**Point defects in crystals that contain indium: outward shift of the neighbours and maximum shift of a host atom**

The table below lists the outward shift of the neighbours and maximum shift of a host atom of 13 point defects in crystals that contain indium, all calculated with PBE in VASP 6.6.1.

| crystal | crystal structure | defect | mean outward shift of neighbours (Å) | max. shift of a host atom (Å) |
|---|---|---|---|---|
| In2SiGeO7 | Cm | O vacancy (site 2 of 5), cell of 32 atoms | -0.17 | 0.68 |
| Al2In3As5 | Cm | As vacancy (site 1 of 5), cell of 29 atoms | -0.27 | 0.52 |
| In3As2P | P3m1 | P-on-In antisite (next to 4 As), cell of 24 atoms | -0.16 | 0.22 |
| InCuSe2 | P3m1 | Se vacancy (next to 1 Cu and 3 In), cell of 35 atoms | -0.23 | 0.48 |
| Sc5InN6 | Cmmm | N vacancy (site 4 of 4), cell of 23 atoms | 0.02 | 0.18 |
| Al2GaIn2Sb5 | R3m | In-on-Al antisite (site 1 of 2), cell of 30 atoms | 0.12 | 0.14 |
| In4Sb3As | P-43m | In vacancy, cell of 31 atoms | -0.40 | 0.46 |
| Al2In3As2P3 | R3m | As vacancy (next to 4 Al), cell of 29 atoms | -0.18 | 0.32 |
| InSn3 | Cu3Au type | In vacancy, cell of 31 atoms | -0.04 | 0.04 |
| AlGa3In2N6 | P3m1 | N vacancy (site 1 of 6), cell of 35 atoms | -0.07 | 0.19 |
| Ga2InAs3 | P3m1 | Ga-on-As antisite (next to 3 Ga and 1 In), cell of 24 atoms | 0.02 | 0.07 |
| AlInSbP | Pmm2 | Al-on-In antisite, cell of 32 atoms | -0.14 | 0.15 |
| Ga2InSb3 | Imm2 | Ga-on-Sb antisite (next to 2 Ga and 2 In), cell of 30 atoms | -0.16 | 0.25 |

The outward shift of the neighbours ranges from -0.40 Å for the In vacancy in In4Sb3As up to 0.12 Å for the In-on-Al antisite in Al2GaIn2Sb5. As a rough rule, crystals with a larger outward shift of the neighbours here tend to have a smaller maximum shift of a host atom, though not in every case.

The O vacancy in In2SiGeO7 and the In vacancy in In4Sb3As go against the trend. The outward shift of the neighbours is larger for the O vacancy in In2SiGeO7 (-0.17 Å versus -0.40 Å), but the maximum shift of a host atom of the O vacancy in In2SiGeO7 (0.68 Å) is larger than that of the In vacancy in In4Sb3As (0.46 Å). The 4 crystals that contain gallium have a mean outward shift of the neighbours of -0.02 Å, and the rest have a mean of -0.17 Å.